Here you will find calculated values of the band gap, effective electron mass and effective hole mass for 8 crystals of space group R-3m. The calculations were done with LDA in GPAW. The crystal structures had been relaxed with PBEsol before these calculations were made. Please keep in mind that the mean atomic mass follows from the formula alone and did not come out of the calculations.

```
crystal  band gap (eV)  electron mass (mₑ)  mean atomic mass (u)  hole mass (mₑ)
MgGeN2            2.26               0.390                 31.24             0.7
BaGeO3            1.84               0.323                 51.59             1.6
B                 1.37               1.822                 10.81             0.3
K4HgP2            0.87               0.279                 59.85             2.1
Na4HgP2           0.84               0.213                 50.64             0.7
NaCoO2            0.75               1.044                 28.48             4.3
ZnGeN2            0.66               0.457                 41.51             0.6
Cs4HgP2           0.64               0.290                113.45             1.0
```

B has the largest effective electron mass in this set, 1.822 mₑ, while Na4HgP2 has the smallest, 0.213 mₑ. In most cases, a crystal whose mean atomic mass is higher has an effective electron mass that is smaller, although there are exceptions. Not every pair follows the trend. Cs4HgP2, whose mean atomic mass is higher than that of Na4HgP2 (113.45 u versus 50.64 u), has an effective electron mass of 0.290 mₑ, which is larger than the 0.213 mₑ found for Na4HgP2.